Below are the calculated distance to the site's neighbours and change in volume per atom of 10 arsenic-doped crystals that contain germanium. The calculations used PBEsol as implemented in GPAW.

| crystal | crystal structure | defect | mean distance to neighbours (Å) | change in volume (%) |
|---|---|---|---|---|
| GeSn3O8 | Immm | As-doped, cell of 24 atoms | 2.23 | 8.4 |
| Si7Ge9 | P3m1 | As-doped, cell of 48 atoms | 2.46 | 0.2 |
| Si5Ge9 | R3m | As-doped, cell of 42 atoms | 2.50 | 0.6 |
| Ge | diamond | As-doped, cell of 54 atoms | 2.52 | 0.6 |
| GeS | Pnma | As-doped, cell of 32 atoms | 2.54 | 0.0 |
| SiGe2 | P3m1 | As-doped, +4.5% biaxial strain in the (0001) plane, cell of 24 atoms | 2.56 | -0.2 |
| Si5GeSn2 | Cmm2 | As-doped, cell of 32 atoms | 2.56 | 0.5 |
| Ge4SnTe3Se2 | Cm | As-doped, cell of 30 atoms | 2.74 | -1.4 |
| NbGeSb | P4/nmm | As-doped, cell of 24 atoms | 2.99 | -1.3 |
| Ca4SiGe | P4/mmm | As-doped, cell of 24 atoms | 3.12 | -1.1 |

In most pairs of crystals, the one with the larger distance to the site's neighbours has the smaller change in volume per atom. A departure from this pattern is seen for As-doped Ge and As-doped Si7Ge9. Their distances to the site's neighbours are 2.52 Å and 2.46 Å, so As-doped Ge has the larger distance to the site's neighbours, but the changes in volume per atom are 0.6 % and 0.2 %, so the change in volume per atom of As-doped Ge is larger. Separating the table into crystals that contain tin and those that do not gives mean changes in volume per atom of 2.5 % for the 3 in the first group and -0.2 % for the rest. The change in volume per atom ranges from -1.4 % for As-doped Ge4SnTe3Se2 to 8.4 % for As-doped GeSn3O8.